Bulk modulus, elastic constant C13 and elastic constant C33 of crystals that contain aluminium

We calculated the bulk modulus, elastic constant C13 and elastic constant C33 for 6 crystals that contain aluminium, using r2SCAN in the unnamed code, and collected the results in the table that follows.

```
crystal   structure  bulk modulus (GPa)  C13 (GPa)  C33 (GPa)
AlInSbAs       P3m1               56.39         27     119.83
Sc2AlN3      I4/mmm              218.89        135     408.10
AlInAsP        P3m1               71.15         36     151.41
AlCoCuRu       P4mm              195.21        166     252.63
Al3AsN2       I-4m2              142.71        120     157.35
AlP       NiAs type              113.89         63     226.57
```

If you run down the column, Sc2AlN3 has the highest bulk modulus at 218.89 GPa, and AlInSbAs has the lowest at 56.39 GPa. Looking across the table, a higher elastic constant C13 tends to come with a higher bulk modulus. The tendency does not hold for every pair. AlCoCuRu has the higher elastic constant C13 (166 GPa against 135 GPa for Sc2AlN3), yet its bulk modulus of 195.21 GPa is lower than that of Sc2AlN3, at 218.89 GPa. The mean bulk modulus is 90.08 GPa for the 3 crystals that contain arsenic and 176.00 GPa for all the rest.